The table below covers 13 crystals that contain magnesium. Its columns give the band gap and formation energy. None of these values was measured. They come from PBEsol calculations in Quantum ESPRESSO 7.5. No calculation is behind the mean atomic mass. You can read it off the formula.

```
crystal,structure,band gap (eV),mean atomic mass (u),formation energy (eV/atom)
BaLi2MgP2O8,P-3,5.897,26.1,-2.717
MgZnTeSe,R3m,1.528,74.1,-0.778
MgZn4O5,R-3m,1.373,36.6,-1.648
Mg2ScNbO6,P4/mmm,1.148,28.2,-2.490
MgZn5O6,P31m,1.130,37.3,-1.675
Mg6ZnSe7,R-3m,0.996,54.6,-1.131
MgCd3O4,Cmc2_1,0.377,53.2,-1.417
LaMg2Pt9,R-3m,0.000,161.9,-0.621
La2MgGe2,P4/mbm,0.000,89.5,-0.790
MgAu,NiAs type,0.000,110.6,-0.434
MgSnAs2,R3m,0.000,73.2,-0.215
MgHg3Se2S2,Cm,0.000,106.0,-0.444
Mg2Pb,antifluorite,0.000,85.3,-0.089
```

Mg2Pb has the highest formation energy in the table, at -0.089 eV/atom. BaLi2MgP2O8 has the lowest formation energy, at -2.717 eV/atom. Compare the formation energy with the mean atomic mass. On the whole, a higher formation energy comes with a higher mean atomic mass. Take Mg2Pb and LaMg2Pt9. The formation energy of Mg2Pb is higher, -0.089 eV/atom against -0.621 eV/atom. But its mean atomic mass is lower, 85.3 u against 161.9 u. The 5 crystals that contain oxygen have a mean formation energy of -1.989 eV/atom. For the others the mean is -0.563 eV/atom.